The table that follows reports the effective hole mass, mean nearest-neighbour distance and effective electron mass of 9 crystals of four elements, each calculated with r2SCAN in GPAW 26.7.0.

| crystal | hole mass (mₑ) | mean nearest-neighbour distance (Å) | electron mass (mₑ) |
|---|---|---|---|
| CsLiAu2Cl6 (I-4m2) | 0.173 | 2.618 | 0.18 |
| ZnAg2GeS4 (I-42m) | 0.396 | 2.332 | 0.17 |
| Zr3TiPd4Sn4 (P-43m) | 0.618 | 2.720 | 0.64 |
| YScGaN3 (P3m1) | 0.665 | 2.248 | 0.38 |
| Sr2SnPbO6 (Fm-3m) | 1.091 | 2.213 | 0.14 |
| Si2GeSnO8 (Cmm2) | 1.408 | 1.816 | 0.34 |
| Ba2ScTaO6 (Pmm2) | 1.628 | 2.159 | 0.63 |
| LaLuAl2O6 (P-3m1) | 2.013 | 1.944 | 0.40 |
| Zn2PHO5 (P-1) | 3.079 | 1.513 | 0.42 |

Among these crystals, Zr3TiPd4Sn4 has the largest mean nearest-neighbour distance at 2.720 Å, while Zn2PHO5 has the smallest at 1.513 Å. There is a broad tendency for the effective hole mass to be smaller in crystals whose mean nearest-neighbour distance is larger. The trend does not hold for Zr3TiPd4Sn4 and CsLiAu2Cl6. Although the mean nearest-neighbour distance of Zr3TiPd4Sn4, 2.720 Å, is larger than that of CsLiAu2Cl6, 2.618 Å, its effective hole mass is larger, at 0.618 mₑ against 0.173 mₑ.